Results for point defects in crystals that contain niobium: maximum shift of a host atom, outward shift of the neighbours and defect formation energy

The table lists the maximum shift of a host atom, outward shift of the neighbours and defect formation energy of 8 point defects in crystals that contain niobium, calculated with rev-vdW-DF2 in VASP.

| crystal | crystal structure | defect | max. shift of a host atom (Å) | mean outward shift of neighbours (Å) | defect formation energy (eV) |
|---|---|---|---|---|---|
| NbMoSe4 | P-6m2 | Mo vacancy, cell of 23 atoms | 0.0 | -0.004 | 5.0 |
| TaNbW2Se8 | Pmm2 | Nb-on-W antisite (site 2 of 2), cell of 24 atoms | 0.0 | 0.030 | -1.0 |
| NbWS4 | Pmma | W-on-Nb antisite, cell of 24 atoms | 0.0 | -0.035 | 0.7 |
| NbWTeS3 | P3m1 | W-on-Nb antisite, +0.8% biaxial strain in the (0001) plane, cell of 24 atoms | 0.0 | -0.040 | 0.8 |
| NbMoSe3S | P3m1 | Nb vacancy, cell of 23 atoms | 0.1 | 0.008 | 3.9 |
| NbFeSe4 | P-6m2 | Nb vacancy, cell of 23 atoms | 0.1 | 0.013 | 4.1 |
| NbMoSe2S2 | P-6m2 | Mo-on-Se antisite, cell of 24 atoms | 0.2 | -0.191 | 3.7 |
| NbWSe4 | P-6m2 | Se vacancy (next to 3 Nb), cell of 23 atoms | 0.3 | 0.171 | 2.4 |

Knowing the maximum shift of a host atom of a crystal in this table says little about its outward shift of the neighbours. The defects carry no charge. Atoms removed or added are exchanged with the pure elements.